### Lattice parameter a, band gap and density of crystals of space group P4/nbm

The values below are calculated, not measured. They give the lattice parameter a, band gap and density of 7 crystals of space group P4/nbm, from PBE runs in GPAW. The calculations do not give the mean atomic mass. We obtain it from the formula.

| crystal | a (Å) | band gap (eV) | mean atomic mass (u) | density (g/cm³) |
|---|---|---|---|---|
| GeCO4 | 4.914 | 0.0 | 24.8 | 5.175 |
| ZrTiSe4 | 6.618 | 0.0 | 75.8 | 5.446 |
| Hf4AlGa | 6.781 | 0.0 | 135.1 | 11.088 |
| ZrTiS4 | 6.290 | 0.3 | 44.6 | 3.739 |
| HfTiO4 | 5.106 | 2.9 | 48.4 | 7.538 |
| ZrTiO4 | 5.116 | 2.9 | 33.8 | 5.250 |
| SnCO4 | 5.099 | 0.0 | 32.5 | 6.178 |

Hf4AlGa has the largest lattice parameter a in the table, 6.781 Å. GeCO4 has the smallest, 4.914 Å. In most cases, a crystal with a higher mean atomic mass also has a larger lattice parameter a. This is a tendency, not a law. ZrTiS4 and HfTiO4 are a counterexample. With 48.4 u against 44.6 u, HfTiO4 has the higher mean atomic mass. But its lattice parameter a is smaller: 5.106 Å, against 6.290 Å for ZrTiS4. The mean lattice parameter a is 5.059 Å for the 4 crystals that contain oxygen, and 6.563 Å for the rest.

Measured band gaps are usually larger than those from PBE.